Densities of states near the Fermi level of crystals of space group Pm

The table lists the densities of states near the Fermi level of 12 crystals of space group Pm, calculated with SCAN in VASP. The calculations were performed on structures relaxed beforehand with PBEsol. Unlike the other columns, the mean atomic mass is determined by the formula alone and was not calculated.

\begin{tabular}{lrr}
\hline
crystal & mean atomic mass (u) & DOS within 0.2 eV of the Fermi level (states/eV per atom) \\
\hline
Al2Ga2SbN3 & 45 & 0.229 \\
Ni4Si3Ge & 49 & 0.239 \\
CoPd3Si2Ge2 & 72 & 0.275 \\
Ni3PtSi4 & 60 & 0.270 \\
Si6GeC & 32 & 0.065 \\
NiPdPt2Si4 & 83 & 0.245 \\
GaInSbN & 80 & 0.198 \\
Ni2Pt2Si3Ge & 83 & 0.320 \\
Co3NiC2 & 43 & 0.558 \\
Al3Ni2Cu & 44 & 0.401 \\
NiIrSiGe & 88 & 0.326 \\
Al4Ni3Pt & 60 & 0.340 \\
\hline
\end{tabular}

Among these crystals, Co3NiC2 has the highest density of states near the Fermi level (0.558 states/eV per atom) and Si6GeC the lowest density of states near the Fermi level (0.065 states/eV per atom). A comparison of the mean atomic mass and density of states near the Fermi level columns reveals no consistent trend.